## Density, formation energy and volume per atom of crystals that contain gallium

The table below lists the density, formation energy and volume per atom of 13 crystals that contain gallium, all calculated with rSCAN in VASP.

\begin{tabular}{lrrr}
\hline
crystal & density (g/cm³) & formation energy (eV/atom) & volume per atom (Å³) \\
\hline
AlGaInSb3 (P3m1) & 5.121 & -0.231 & 31.172 \\
AlGaBiSb (Pmm2) & 5.752 & -0.117 & 30.849 \\
GaIn2Sb2P (P3m1) & 5.318 & -0.236 & 29.864 \\
GaHgSbSe (R3m) & 6.689 & -0.295 & 29.234 \\
GaSb (zinc blende) & 5.508 & -0.235 & 28.864 \\
Ga3SbAs2 (P3m1) & 5.359 & -0.350 & 24.826 \\
Ga2InAs3 (P3m1) & 5.372 & -0.407 & 24.678 \\
AlGaInAs3 (P3m1) & 4.900 & -0.468 & 24.642 \\
Ga4As3P (Amm2) & 5.019 & -0.470 & 22.109 \\
AlGaInP3 (P3m1) & 3.823 & -0.520 & 22.037 \\
LiGaSeS (I2\_12\_12\_1) & 3.617 & -1.126 & 21.544 \\
Ti2GaN (R3m) & 5.772 & -1.337 & 12.908 \\
YGaN2 (P4/mmm) & 6.167 & -0.845 & 12.563 \\
\hline
\end{tabular}

Of the crystals listed, AlGaBiSb has the highest formation energy, −0.117 eV/atom, and Ti2GaN the lowest, −1.337 eV/atom. On the whole, the formation energy is higher where the volume per atom is larger. The trend does not hold for AlGaInSb3 and AlGaBiSb. With 31.172 Å³, AlGaInSb3 has the larger volume per atom (against 30.849 Å³ for AlGaBiSb), but its formation energy is lower: −0.231 eV/atom against −0.117 eV/atom. Among the entries, 6 crystals contain antimony. Their formation energy averages −0.244 eV/atom, while the others average −0.739 eV/atom. Only one element differs between the members of the series AlGaInP3 −0.520 eV/atom, AlGaInAs3 −0.468 eV/atom, AlGaInSb3 −0.231 eV/atom, moving down a group, and the formation energy increases throughout.